**Calculated minimum direct gap, electron affinity and ionisation energy for sheets that contain selenium**

For 10 sheets that contain selenium, I calculated minimum direct gap, electron affinity and ionisation energy with HSEsol in VASP, and the table collects them. All calculations start from structures already relaxed with PBE+D3(BJ).

```
crystal                             form  minimum direct gap (eV)  electron affinity (eV)  ionisation energy (eV)
GeAsSe                      single layer                     2.79                   3.533                   6.299
ZrSe2                           2 layers                     1.77                   5.141                   6.020
GaSe       turned 180°, Se over a hollow                     2.27                   3.728                   5.947
HfSeS                       single layer                     1.47                   4.952                   6.361
InSe                parallel, Se over Se                     1.95                   4.365                   6.265
PtSe2            turned 180°, Se over Se                     1.59                   4.519                   5.923
GeSn3Se8                        2 layers                     0.98                   5.549                   6.404
SnSe2                       single layer                     1.77                   5.157                   6.545
BiSbSe2I2                   single layer                     1.95                   4.529                   6.359
As2Se3                      single layer                     2.46                   3.611                   5.817
```

Mostly, the crystals with a larger electron affinity also show a higher ionisation energy. Compare PtSe2 with GeAsSe: PtSe2 has the larger electron affinity, 4.519 eV against 3.533 eV, while its ionisation energy of 5.923 eV is lower than the 6.299 eV of GeAsSe. For As2Se3 the ionisation energy is 5.817 eV, the lowest in the set, whereas SnSe2 reaches 6.545 eV, the highest.